What follows is a table of 21 films with (110) faces. For each, the net spin moment per atom, work function and density of states near the Fermi level come from calculations with PBE, carried out in VASP.

```
crystal,crystal structure,film,net moment per atom (μB),work function (eV),DOS within 0.2 eV of the Fermi level (states/eV per atom)
VAlCoCu(110),P4mm,3.9 Å,0.00,4.542,1.093
CoNiSi2(110),Pmm2,6.6 Å,0.01,4.813,0.649
NiCu(110),C2/m,7.2 Å,0.22,4.399,1.206
Ti5Al3Co2(110),–,"10 Å, Co at the surface",0.26,3.687,1.270
NiPdPt2(110),Pmmm,4.5 Å,0.46,5.349,1.785
NiPd(110),P4/mmm,9.6 Å,0.58,4.972,1.643
CoCu2(110),fluorite,3.9 Å,0.60,4.420,1.280
VMnNi4Si2(110),–,"8 Å, V at the surface",0.70,4.595,0.997
Ni(110),fcc,3.7 Å,0.76,4.428,1.793
Li3Al2Fe3(110),–,"8 Å, Li at the surface",0.78,3.435,0.724
FeCo3B2(110),Fmm2,5.5 Å,0.95,4.557,0.923
Co2NiIr(110),Pmmm,6.3 Å,1.16,5.132,1.443
CoPt(110),P4/mmm,7.6 Å,1.19,5.053,1.521
MnPtSb(110),half-Heusler,8.8 Å,1.35,4.487,0.382
FeNi2(110),I4/mmm,5.3 Å,1.39,4.699,1.177
FeCoNi2(110),Pmm2,8.1 Å,1.44,4.927,1.103
FePd(110),P4/mmm,7.7 Å,1.71,4.535,0.978
FeRh(110),CsCl type,8.5 Å,2.10,4.779,0.862
MnFeCoPt(110),P4mm,6.1 Å,2.22,4.780,0.635
FeCo(110),CsCl type,16.1 Å,2.26,4.809,0.656
Fe(110),–,"10 Å, Fe at the surface",2.38,4.772,1.156
```

The net spin moment per atom does not appear to follow the work function in any clear way for this set of crystals.